### Elastic constant C44, elastic constant C33, elastic constant C11 and bulk modulus of crystals of four elements: calculated values

In the table, calculated values of the elastic constant C44, elastic constant C33, elastic constant C11 and bulk modulus are given for 13 crystals of four elements. The calculations were performed with the unnamed code at the PBEsol level. The possibility of making all of these crystals is not shown by these calculations, and some of the crystals exist only on paper.

| crystal | structure | C44 (GPa) | C33 (GPa) | C11 (GPa) | bulk modulus (GPa) |
|---|---|---|---|---|---|
| CuAgRhIr | P3m1 | 51 | 328.1 | 387.4 | 214.9 |
| TaFePb2O6 | P4/mmm | 72 | 147.6 | 321.6 | 139.0 |
| ZnGaCuIr | I-4m2 | 71 | 238.2 | 236.4 | 188.4 |
| YGaIn2O6 | P-6m2 | 56 | 226.4 | 228.0 | 156.3 |
| AlB2Sb2As | P3m1 | 50 | 206.7 | 181.8 | 89.2 |
| ZnCdSn2O4 | P4/mmm | 34 | 190.7 | 180.7 | 125.4 |
| Ba3In2Cl2O5 | I4/mmm | 26 | 88.6 | 136.7 | 73.2 |
| SrNiAgAs2 | I-4m2 | 33 | 106.6 | 128.4 | 80.7 |
| Sr6SiSN2 | P4/mmm | 26 | 109.0 | 105.8 | 49.5 |
| Hg6TeSeS4 | P3m1 | 11 | 87.7 | 73.4 | 53.9 |
| Hg4TeSe2S | P3m1 | 11 | 81.7 | 67.5 | 49.1 |
| Ag2HgSiTe4 | I-42m | 21 | 58.8 | 60.8 | 48.4 |
| LiMg2InS4 | I-42m | 26 | 62.1 | 58.6 | 47.4 |

The bulk modulus ranges from 47.4 GPa for LiMg2InS4 to 214.9 GPa for CuAgRhIr. Crystals with a higher elastic constant C11 tend to have a higher bulk modulus as well. Not every pair fits. For TaFePb2O6 the elastic constant C11 is 321.6 GPa and the bulk modulus is 139.0 GPa. For ZnGaCuIr they are 236.4 GPa and 188.4 GPa. The bulk modulus of TaFePb2O6 is lower, although its elastic constant C11 is higher. A mean bulk modulus of 50.0 GPa is obtained for the 4 crystals that contain sulfur, compared with 123.9 GPa for the rest.